**Computed Fermi velocity and net spin moment per atom of some crystals of three elements**

The table below lists the Fermi velocity and net spin moment per atom of 14 crystals of three elements, as calculated with WC in FLEUR. All structures had first been relaxed with PBEsol, and the calculations were then done on them.

```
crystal                mean Fermi velocity (×10⁵ m/s)  net moment per atom (μB)
Mn2TeS (R-3m)                                     2.3                      0.00
Al2CoRh (P4/mmm)                                  3.6                      0.05
Co2SiGe (P4/mmm)                                  3.7                      0.20
FeAgO2 (R-3m)                                     1.2                      0.26
VNiSi (half-Heusler)                              1.4                      0.29
LaZn2Fe (P4/mmm)                                  2.4                      0.53
ErHgSn (half-Heusler)                             0.3                      0.73
Co2NiCu (R3m)                                     3.3                      0.91
InFeCo2 (Heusler)                                 5.8                      1.27
FeCo2Pt (P4/mmm)                                  3.2                      1.58
Fe2CoNi (I4/mmm)                                  2.5                      1.72
Fe2CoPt (I4/mmm)                                  3.0                      1.77
Eu2TeS (R-3m)                                     1.6                      3.48
Eu2TeSe (P4/mmm)                                  1.5                      3.48
```

The Fermi velocity and the net spin moment per atom of these crystals do not appear to be related in any clear way. The mean net spin moment per atom is 2.32 μB for the 3 crystals that contain tellurium and 0.85 μB for the rest of the table.